In this example, 17 crystals of four elements are compared. Their formation energy, mean nearest-neighbour distance and density were calculated with PBEsol, using GPAW. The mean atomic mass in the table is not a result of the calculations. It follows directly from the formula.

```
crystal       structure  formation energy (eV/atom)  mean nearest-neighbour distance (Å)  density (g/cm³)  mean atomic mass (u)
CsCNO              Pnma                       -0.99                                1.677            3.107                    44
Cu2HgSiO4        Pmn2_1                       -1.19                                1.813            7.314                    52
HfTi2GeO8          Pmmm                       -2.80                                1.951            6.097                    40
TiAl2PbO6        P4/mmm                       -2.23                                1.972            6.718                    41
Zn2BeTeSe2         P3m1                       -0.58                                2.363            5.293                    71
Ni2Pd2SiGe3          Pm                       -0.47                                2.366            8.417                    72
Sr2TiN2Cl2       I4/mmm                       -1.76                                2.369            4.294                    46
Ti2NiWSi4            Pm                       -0.46                                2.380            6.827                    56
Hf2Ti2SeS7           Cm                       -1.43                                2.419            5.043                    63
Sc6AlB2Sb        P4/mmm                       -0.53                                2.476            3.781                    44
Ta3NbSe16I2        F222                       -0.58                                2.521            6.317                    98
MgPbAsP      I2_12_12_1                       -0.10                                2.577            5.101                    84
Mn3Al5Cu3Hg        P4mm                       -0.15                                2.581            7.155                    58
WMoSi3Ge           P4mm                       -0.41                                2.596            8.792                    73
Mg3CdTe3Se         Pmm2                       -0.77                                2.687            4.239                    81
GeSnSb4Te8           Cm                       -0.05                                2.874            6.306                   121
RbK3Na4S4         P-43m                       -1.01                                3.025            2.023                    35
```

It can be seen that formation energy and mean atomic mass mostly rise together: the crystals with a higher formation energy usually have a higher mean atomic mass. The trend does not hold everywhere. Compared with Hf2Ti2SeS7, Sc6AlB2Sb has a higher formation energy (-0.53 eV/atom against -1.43 eV/atom), but its mean atomic mass is lower (44 u against 63 u). A second case of this kind is given by Mn3Al5Cu3Hg and Ta3NbSe16I2. The formation energy is -0.15 eV/atom for Mn3Al5Cu3Hg and -0.58 eV/atom for Ta3NbSe16I2, so it is higher for Mn3Al5Cu3Hg. The mean atomic mass, however, is 58 u for Mn3Al5Cu3Hg and 98 u for Ta3NbSe16I2, which means that it is lower for Mn3Al5Cu3Hg. When the mean formation energy is taken separately, -1.74 eV/atom is obtained for the 5 crystals that contain titanium and -0.57 eV/atom for the others. Of all crystals in the table, GeSnSb4Te8 has the highest formation energy, -0.05 eV/atom, while HfTi2GeO8 has the lowest formation energy, -2.80 eV/atom.